For 8 crystals that contain sulfur, the bulk modulus, basal-plane lattice thermal conductivity at 300 K, basal-plane phonon-limited hole mobility at 300 K and c-axis phonon-limited electron mobility at 300 K below were calculated with PBEsol in Quantum ESPRESSO. Mobilities combine HSE06 bands (VASP) with GGA electron–phonon couplings (Quantum ESPRESSO).

| crystal | structure | bulk modulus (GPa) | basal-plane lattice thermal conductivity at 300 K (W/(m K)) | basal-plane phonon-limited hole mobility at 300 K (cm²/(V s)) | c-axis phonon-limited electron mobility at 300 K (cm²/(V s)) |
|---|---|---|---|---|---|
| Cd2TeS | P-4m2 | 50 | 5 | 142.08 | 674 |
| Cd2SeS | P-4m2 | 57 | 9 | 46.55 | 529 |
| Mg2TeS | P-4m2 | 45 | 11 | 54.38 | 246 |
| Zn2TeS | P-4m2 | 62 | 13 | 224.06 | 570 |
| MgCdS2 | P3m1 | 60 | 13 | 22.48 | 224 |
| CdZnS2 | P-4m2 | 70 | 15 | 46.13 | 401 |
| BPS4 | I-4 | 39 | 15 | 163.31 | 39 |
| Zr2SN2 | P-3m1 | 170 | 18 | 195.30 | 127 |

The basal-plane lattice thermal conductivity at 300 K ranges from 5 W/(m K) for Cd2TeS to 18 W/(m K) for Zr2SN2. Crystals with a higher basal-plane lattice thermal conductivity at 300 K mostly have a lower c-axis phonon-limited electron mobility at 300 K. Compare CdZnS2 and MgCdS2: CdZnS2 has the higher basal-plane lattice thermal conductivity at 300 K (15 W/(m K), 13 W/(m K)), but the higher c-axis phonon-limited electron mobility at 300 K (401 cm²/(V s), 224 cm²/(V s)). Split the table: 3 crystals contain tellurium, with a mean basal-plane lattice thermal conductivity at 300 K of 10 W/(m K). The others average 14 W/(m K).